Calculated maximum zone-centre phonon frequency without LO shift, minimum optical phonon frequency, bulk modulus and mean nearest-neighbour distance of crystals of three elements

So far, 8 crystals of three elements have been calculated with LDA in VASP 6.6.1, and their maximum zone-centre phonon frequency without LO shift, minimum optical phonon frequency, bulk modulus and mean nearest-neighbour distance are listed in the table.

| crystal | structure | max. phonon at Γ, no LO shift (cm⁻¹) | min. optical phonon at Γ (cm⁻¹) | bulk modulus (GPa) | mean nearest-neighbour distance (Å) |
|---|---|---|---|---|---|
| HfNF | half-Heusler | 566 | 269.68 | 247.22 | 2.1920 |
| AlCuRh2 | P4/mmm | 327 | 96.77 | 234.27 | 2.5349 |
| AlInO3 | R32 | 686 | 155.49 | 215.67 | 1.9572 |
| CaZrO3 | P3m1 | 630 | 172.90 | 158.12 | 2.1232 |
| Al3AsP2 | P3m1 | 439 | 75.64 | 84.52 | 2.3697 |
| InCdAg | Fmmm | 225 | 49.24 | 79.96 | 2.8110 |
| NaTlF4 | R-3m | 451 | 105.96 | 71.95 | 2.2038 |
| Hg3SeS2 | I-4m2 | 267 | 20.79 | 63.58 | 2.5484 |

Ranking the crystals by mean nearest-neighbour distance gives the opposite sequence to ranking them by maximum zone-centre phonon frequency without LO shift. Among these crystals, InCdAg has the largest mean nearest-neighbour distance (2.8110 Å) and AlInO3 the smallest (1.9572 Å).